## Data on mean nearest-neighbour distance and elastic constant C33 for crystals that contain zirconium

This table contains calculated mean nearest-neighbour distance and elastic constant C33 for 9 crystals that contain zirconium. Method: SevenNet-l3i5+D3(BJ). Program: SevenNet 0.13.0.

\begin{tabular}{lrr}
\hline
crystal & mean nearest-neighbour distance (Å) & C33 (GPa) \\
\hline
ZrSi5N8 (R-3m) & 1.8374 & 502.4 \\
Zr4HfO10 (I4/mmm) & 2.2085 & 455.7 \\
ZrHfSiGeO8 (I-4) & 1.7942 & 331.9 \\
ScZrTiTaO8 (I-4) & 1.9758 & 326.1 \\
ZrO2 (P4\_2/nmc) & 2.0953 & 256.1 \\
Ba2ZrPbO6 (P4/mmm) & 2.2974 & 248.2 \\
ZrHfPb2O6 (R3m) & 2.1255 & 186.8 \\
Zr2Se3S (P3m1) & 2.6506 & 51.3 \\
ZrSe2 (CdI2 type) & 2.6939 & 45.9 \\
\hline
\end{tabular}

ZrHfSiGeO8 has the smallest mean nearest-neighbour distance in the table, at 1.7942 Å. The largest mean nearest-neighbour distance, 2.6939 Å, is found for ZrSe2. A larger mean nearest-neighbour distance mostly goes with a lower elastic constant C33 in this set. Against the trend, Zr4HfO10, although its mean nearest-neighbour distance (2.2085 Å) is larger than that of ScZrTiTaO8 (1.9758 Å), has an elastic constant C33 of 455.7 GPa, which is higher than the 326.1 GPa of ScZrTiTaO8.